Calculated maximum gap near the Fermi level, maximum shift of a host atom and outward shift of the neighbours for aluminium vacancies

Below you'll find the maximum gap near the Fermi level, maximum shift of a host atom and outward shift of the neighbours of 8 aluminium vacancies. Everything was calculated in the unnamed plane-wave code at the r2SCAN level.

```json
[
  {"crystal": "Al3SbAs2", "crystal structure": "P3m1", "defect": "Al vacancy (next to 3 As and 1 Sb), cell of 53 atoms", "max. gap near the Fermi level (eV)": 1.12, "max. shift of a host atom (Å)": 0.523, "mean outward shift of neighbours (Å)": -0.182},
  {"crystal": "LaYAl2O6", "crystal structure": "R32", "defect": "Al vacancy, cell of 39 atoms", "max. gap near the Fermi level (eV)": 4.39, "max. shift of a host atom (Å)": 0.592, "mean outward shift of neighbours (Å)": 0.141},
  {"crystal": "AlGaO3", "crystal structure": "R32", "defect": "Al vacancy, cell of 39 atoms", "max. gap near the Fermi level (eV)": 4.23, "max. shift of a host atom (Å)": 0.252, "mean outward shift of neighbours (Å)": 0.176},
  {"crystal": "Al4CdP4Se", "crystal structure": "R3m", "defect": "Al vacancy (site 4 of 4), cell of 39 atoms", "max. gap near the Fermi level (eV)": 0.92, "max. shift of a host atom (Å)": 0.285, "mean outward shift of neighbours (Å)": 0.177},
  {"crystal": "AlN", "crystal structure": "zinc blende", "defect": "Al vacancy, cell of 53 atoms", "max. gap near the Fermi level (eV)": 2.14, "max. shift of a host atom (Å)": 0.206, "mean outward shift of neighbours (Å)": 0.206},
  {"crystal": "AlGa2N3", "crystal structure": "P6_3mc", "defect": "Al vacancy, cell of 47 atoms", "max. gap near the Fermi level (eV)": 0.93, "max. shift of a host atom (Å)": 0.271, "mean outward shift of neighbours (Å)": 0.236},
  {"crystal": "AlGa3P2N2", "crystal structure": "Cm", "defect": "Al vacancy, cell of 31 atoms", "max. gap near the Fermi level (eV)": 0.35, "max. shift of a host atom (Å)": 0.550, "mean outward shift of neighbours (Å)": 0.258},
  {"crystal": "Cs3AlF6", "crystal structure": "Fm-3m", "defect": "Al vacancy, cell of 39 atoms", "max. gap near the Fermi level (eV)": 6.18, "max. shift of a host atom (Å)": 0.400, "mean outward shift of neighbours (Å)": 0.400}
]
```

The Al vacancy in Cs3AlF6 has the largest maximum gap near the Fermi level here, 6.18 eV. At the other end is the Al vacancy in AlGa3P2N2, with 0.35 eV. If you try to line up outward shift of the neighbours against maximum gap near the Fermi level here, no pattern really shows up. With outward shift of the neighbours at 0.176 Å and 0.177 Å, the Al vacancy in AlGaO3 and the Al vacancy in Al4CdP4Se are practically twins there, but not in maximum gap near the Fermi level, where they have 4.23 eV and 0.92 eV.